# Comparing films with (110) faces by mean nearest-neighbour distance and surface energy

Using r2SCAN in the unnamed code, we calculated the mean nearest-neighbour distance and surface energy of 16 films with (110) faces, and the results are collected in the table below.

```
crystal	crystal structure	film	mean nearest-neighbour distance (Å)	surface energy (J/m²)
SnSeS(110)	Imma	5.4 Å	2.521	0.3
V(110)	bcc	10.5 Å	2.496	2.6
SrF2(110)	fluorite	10.4 Å	2.451	0.7
Mo(110)	bcc	15.6 Å	2.678	3.1
TiSi2(110)	Fddd	6.2 Å	2.388	2.0
LaNiBi(110)	half-Heusler	9.4 Å	2.627	0.9
MgHgS2(110)	P4/mmm	13.6 Å	2.637	0.3
Li2ClF(110)	P4/mmm	16.5 Å	2.098	-0.3
Au(110)	fcc	11.4 Å	2.842	1.1
MgTi(110)	CsCl type	9.4 Å	2.782	1.2
Y2ZnPt(110)	P4/mmm	5.0 Å	2.842	1.1
Zr2CN(110)	P4/mmm	6.9 Å	2.265	1.6
NbN(110)	I4_1md	17.5 Å	2.180	2.9
CeS(110)	rock salt	16.1 Å	2.813	1.3
Mg2C(110)	antifluorite	15.3 Å	2.302	1.5
WO2(110)	P4_2/mnm	7.0 Å	1.941	1.7
```

There is no obvious pattern linking the surface energy to the mean nearest-neighbour distance in this set.